Calculated density, volume per atom and density of states near the Fermi level of crystals that contain copper

The density, volume per atom and density of states near the Fermi level given here for 13 crystals that contain copper are calculated values (TPSS, VASP).

```
crystal	structure	density (g/cm³)	volume per atom (Å³)	DOS within 0.2 eV of the Fermi level (states/eV per atom)
Cu3PSe4	P-43m	5.3	21.075	0.4
Cu3AsSe4	P-43m	5.5	22.005	0.4
AlCo2CuO4	C2/m	5.6	10.124	0.3
Cu2O3	Pn-3m	5.7	10.214	0.9
MgCuSn	half-Heusler	5.8	19.792	0.3
CuO	wurtzite	5.8	11.433	1.2
YCu	CsCl type	6.2	20.502	0.6
CuSn2	I4/mmm	7.9	21.207	0.4
CoCu	Cmmm	9.1	11.206	0.8
NiCu2Sn	Heusler	9.4	13.488	0.4
In5Ni4Cu	P4/m	9.4	15.380	0.4
Cu3Ag	Cu3Au type	9.6	12.893	0.3
Al4CuPt3	R3	10.9	14.377	0.2
```

Among the listed crystals, the volume per atom is largest for Cu3AsSe4 (22.005 Å³) and smallest for AlCo2CuO4 (10.124 Å³). Within this table, the volume per atom cannot be inferred from the density of states near the Fermi level. The two show no clear trend. Averaged over the 3 crystals that contain oxygen, the volume per atom is 10.590 Å³, while the other crystals give a mean of 17.192 Å³.